# Computed electron affinity and minimum direct gap of films that contain germanium

For 7 films that contain germanium, the table gives the electron affinity and minimum direct gap. These values come from calculations with WC, carried out in SIESTA. For the structures themselves we relied on a previous relaxation with PBE.

```
crystal          crystal structure              film  electron affinity (eV)  minimum direct gap (eV)
SiGe3Sn2(11-20)               P3m1   8.5 Å, H-capped                    3.64                    1.003
Ge2SnTe2S(010)                  Cm             4.2 Å                    3.81                    1.155
SiGeO4(010)                     Pc             7.1 Å                    4.79                    3.088
SiGe5(010)                    Imm2  18.2 Å, H-capped                    3.76                    0.763
Si5Ge(11-20)                  P3m1   7.8 Å, H-capped                    3.49                    1.157
CaMgGe(110)           half-Heusler             4.8 Å                    1.97                    0.958
SiGeSn2(110)                  Imm2  12.4 Å, H-capped                    3.96                    0.583
```

Of all the crystals listed, SiGeO4(010) has the largest electron affinity (4.79 eV) and CaMgGe(110) the smallest (1.97 eV). We see no systematic link between the electron affinity and the minimum direct gap among these crystals.